We ran PBE calculations in VASP for 8 point defects in crystals that contain cobalt. The table gives the resulting density of states near the Fermi level and distance to the site's neighbours for each of them.

<table>
<tr><th>crystal</th><th>crystal structure</th><th>defect</th><th>DOS within 0.4 eV of the Fermi level (states/eV per atom)</th><th>mean distance to neighbours (Å)</th></tr>
<tr><td>GaCoCuAs</td><td>Pmn2_1</td><td>Hg-doped, cell of 32 atoms</td><td>0.45</td><td>2.778</td></tr>
<tr><td>TiAlCoNi</td><td>P4mm</td><td>25% W</td><td>0.81</td><td>2.760</td></tr>
<tr><td>YCo4Si</td><td>P-6m2</td><td>16.7% Bi</td><td>1.19</td><td>2.569</td></tr>
<tr><td>Co</td><td>fcc</td><td>Cu-doped, cell of 27 atoms</td><td>1.11</td><td>2.517</td></tr>
<tr><td>AlCo</td><td>CsCl type</td><td>6.25% Ru</td><td>0.40</td><td>2.505</td></tr>
<tr><td>Co3NiSi8</td><td>Pm-3m</td><td>In-doped, cell of 24 atoms</td><td>0.32</td><td>2.470</td></tr>
<tr><td>CoNiSi4</td><td>R-3m</td><td>4.17% Al</td><td>0.23</td><td>2.388</td></tr>
<tr><td>NbCo2</td><td>I4_1/amd</td><td>25% Mn, −1% biaxial strain in the (001) plane</td><td>1.30</td><td>2.368</td></tr>
</table>

The density of states near the Fermi level spans from 0.23 states/eV per atom for CoNiSi4 with 4.17% Al up to 1.30 states/eV per atom for NbCo2 with 25% Mn. There is no clear link between the density of states near the Fermi level and the distance to the site's neighbours in these results. Splitting the table helps here: crystals that contain nickel (3 of them) average 0.45 states/eV per atom in density of states near the Fermi level, the remaining ones 0.89 states/eV per atom.